Using UPET 0.3.1 and PET-OMat-S, I worked out the density and volume per atom of 9 crystals of space group Cm that contain lead. The results are gathered in the table. The mean atomic mass is not a result of the calculations. I read it off the formula.

\begin{tabular}{lrrr}
\hline
crystal & mean atomic mass (u) & density (g/cm³) & volume per atom (Å³) \\
\hline
Si10GePb & 46.7 & 3.522 & 22.03 \\
Si5GePb2 & 78.4 & 5.147 & 25.31 \\
MgPb4SeS4 & 106.0 & 6.811 & 25.85 \\
Si3Ge5Pb2 & 86.2 & 5.520 & 25.92 \\
Si4Ge4Sn3Pb & 80.5 & 4.990 & 26.79 \\
CdSnPbSe3 & 112.5 & 6.834 & 27.35 \\
Ge2PbTe2Se & 114.4 & 6.399 & 29.70 \\
Ge3PbTe4 & 116.9 & 6.414 & 30.27 \\
ZnPb4Te3S2 & 134.1 & 6.787 & 32.81 \\
\hline
\end{tabular}

If I sort the table by density, CdSnPbSe3 comes out on top at 6.834 g/cm³ and Si10GePb at the bottom at 3.522 g/cm³. The density and the mean atomic mass largely move in step: the higher the one, the higher the other, as a rule. The rule does not hold for MgPb4SeS4 compared with Ge2PbTe2Se. Its density is higher (6.811 g/cm³ versus 6.399 g/cm³), but its mean atomic mass is lower (106.0 u versus 114.4 u). Although the atoms of Ge2PbTe2Se are heavier than those of MgPb4SeS4, it ends up less dense. Each atom in Ge2PbTe2Se occupies 29.70 Å³, while in MgPb4SeS4 it occupies 25.85 Å³, and with density defined as mean atomic mass over volume per atom, this difference in volume decides the matter. Likewise, CdSnPbSe3 has a higher density than Ge3PbTe4 (6.834 g/cm³ and 6.414 g/cm³), while the mean atomic mass of CdSnPbSe3, 112.5 u, is lower than the 116.9 u of Ge3PbTe4. The lower density of Ge3PbTe4 compared with CdSnPbSe3 comes down to volume alone. Its atoms are heavier, but they also take up more room, 30.27 Å³ per atom against 27.35 Å³. Dividing mean atomic mass by volume per atom gives the density, and the larger volume tips the balance. The 4 crystals that contain silicon average 4.795 g/cm³ in density. The remaining ones average 6.649 g/cm³.